**Net spin moment per atom, density of states near the Fermi level and degree of spin polarisation near the Fermi level of crystals that contain ruthenium, computed values**

For 9 crystals that contain ruthenium, the net spin moment per atom, density of states near the Fermi level and degree of spin polarisation near the Fermi level given here were obtained from RPBE calculations carried out with VASP. The crystal structures used here had been relaxed beforehand with PBE.

```
crystal     structure  net moment per atom (μB)  DOS within 0.2 eV of the Fermi level (states/eV per atom)  degree of spin polarisation (%)
Ag2Pt3Ru5        Cmmm                     0.142                                                      1.449                                1
Ru6SiGe        P4/mmm                     0.170                                                      1.661                                8
MnRu3            Cmmm                     1.048                                                      1.561                               10
Zr2VRu3Si3       Amm2                     0.157                                                      0.617                               25
BaSrRu2O6       I-42m                     0.381                                                      0.412                               32
SrRu2PbO6       I-42m                     0.359                                                      0.476                               35
TiRuO4           Cmmm                     0.242                                                      0.539                               41
Ba2TaRuO6       Fm-3m                     0.101                                                      0.358                               90
Sr2ZrRuO6        C2/m                     0.200                                                      0.280                              100
```

Among the entries, MnRu3 has the largest net spin moment per atom at 1.048 μB, while Ba2TaRuO6 has the smallest, at 0.101 μB. No evident connection between the net spin moment per atom and the density of states near the Fermi level emerges from these data.